Below are 8 point defects in crystals that contain phosphorus with their distance to the site's neighbours and change in volume per atom. All values were calculated with PBEsol using VASP 6.6.1.

\begin{tabular}{lrrrr}
\hline
crystal & crystal structure & defect & mean distance to neighbours (Å) & change in volume (\%) \\
\hline
In4As3P & P-4m2 & Be-doped, cell of 32 atoms & 2.2755 & -3.34 \\
GaBP2 & P-4m2 & 10\% Si & 2.2394 & -0.74 \\
GaAlP2 & P3m1 & S-doped, cell of 36 atoms & 2.4347 & 0.16 \\
In5AsP4 & R3m & Ge-doped, cell of 30 atoms & 2.5838 & 0.70 \\
K4HgP2 & R-3m & 6.25\% Ba, +0.8\% biaxial strain in the (0001) plane & 3.5608 & 0.74 \\
AlGa3P2N2 & Pm & As-doped, cell of 32 atoms & 2.3624 & 0.76 \\
BaPtP & P2\_13 & 12.5\% Te & 2.6706 & 3.45 \\
Al4As3P & Pmm2 & 25\% Pb & 2.7898 & 9.37 \\
\hline
\end{tabular}

The change in volume per atom ranges from −3.34 % for Be-doped In4As3P up to 9.37 % for Al4As3P with 25% Pb. There is a general tendency here: the change in volume per atom is mostly larger where the distance to the site's neighbours is larger. Not every pair fits. The distance to the site's neighbours of Ge-doped In5AsP4 is larger than that of As-doped AlGa3P2N2 (2.5838 Å against 2.3624 Å), and still the change in volume per atom of Ge-doped In5AsP4 is smaller (0.70 % against 0.76 %). The mean change in volume per atom is 3.43 % across the 3 crystals that contain aluminium, compared with 0.16 % across the others.